# Point defects in crystals that contain sulfur: calculated outward shift of the neighbours and maximum shift of a host atom

Calculations with VASP at the PBE+D3(BJ) level yielded the outward shift of the neighbours and maximum shift of a host atom reported below for 12 point defects in crystals that contain sulfur.

| crystal | crystal structure | defect | mean outward shift of neighbours (Å) | max. shift of a host atom (Å) |
|---|---|---|---|---|
| NbWSe2S2 | P3m1 | Nb-on-W antisite, cell of 24 atoms | 0.028 | 0.04 |
| NbWMo2S8 | Pmm2 | W-on-Mo antisite (site 2 of 2), cell of 24 atoms | 0.001 | 0.01 |
| TaNbSe2S2 | P-6m2 | Nb vacancy, cell of 23 atoms | 0.080 | 0.09 |
| Mo4Se3S5 | Cm | Se-on-Mo antisite (site 1 of 4), cell of 24 atoms | 0.094 | 0.20 |
| W4Se5S3 | P3m1 | W vacancy (site 2 of 4), cell of 35 atoms | −0.011 | 0.13 |
| W2SeS3 | P3m1 | W vacancy (next to 3 S and 3 Se), cell of 23 atoms | −0.040 | 0.12 |
| ZrHf2SeS5 | P3m1 | Se vacancy, cell of 35 atoms | 0.043 | 0.04 |
| PtSeS | P3m1 | S vacancy, cell of 26 atoms | 0.034 | 0.14 |
| ZrSnSeS3 | P3m1 | Sn-on-Se antisite, cell of 24 atoms | 0.091 | 0.46 |
| NiPS3 | C2/m | P vacancy, cell of 29 atoms | −0.408 | 1.05 |
| BiSb3Te5S | Cm | Te vacancy (site 3 of 5), cell of 29 atoms | −0.232 | 0.25 |
| WMoS4 | P-6m2 | S vacancy (next to 3 Mo), +2% biaxial strain in the (0001) plane, cell of 23 atoms | −0.018 | 0.04 |

Of all entries, the P vacancy in NiPS3 shows the largest maximum shift of a host atom, 1.05 Å, and the W-on-Mo antisite in NbWMo2S8 the smallest, 0.01 Å. In this set of crystals, knowing the maximum shift of a host atom gives little indication of the outward shift of the neighbours.